## Computed Young's modulus, mean nearest-neighbour distance and minimum direct gap for a set of crystals of space group R-3m

Listed below are the Young's modulus, mean nearest-neighbour distance and minimum direct gap of 7 crystals of space group R-3m, as obtained from calculations at the PBE+D3(BJ) level with SIESTA. The mean atomic mass is determined by the formula of each crystal and is therefore independent of the calculations.

```
crystal  Young's modulus (GPa)  mean nearest-neighbour distance (Å)  mean atomic mass (u)  minimum direct gap (eV)
CaPbF4                    72.2                                2.415                  53.9                      4.9
RbLaCl4                   26.9                                2.925                  61.0                      4.1
LiAgCl2                   36.9                                2.610                  46.4                      3.2
ZnSiN2                   374.6                                1.992                  30.4                      3.0
MgZnO2                   215.7                                2.121                  30.4                      2.9
InAgO2                    67.3                                2.127                  63.7                      0.9
InCuO2                    83.7                                1.940                  52.6                      0.6
```

An inverse relation between mean nearest-neighbour distance and Young's modulus is apparent. Crystals whose mean nearest-neighbour distance is larger generally have a lower Young's modulus, though not in every case. An exception is CaPbF4. Its mean nearest-neighbour distance (2.415 Å) is larger than that of InAgO2 (2.127 Å), yet its Young's modulus, 72.2 GPa, is higher than the 67.3 GPa of InAgO2. A comparison of MgZnO2 and InAgO2 shows that a nearly equal mean nearest-neighbour distance (2.121 Å, 2.127 Å) can go with a clearly different Young's modulus (215.7 GPa, 67.3 GPa).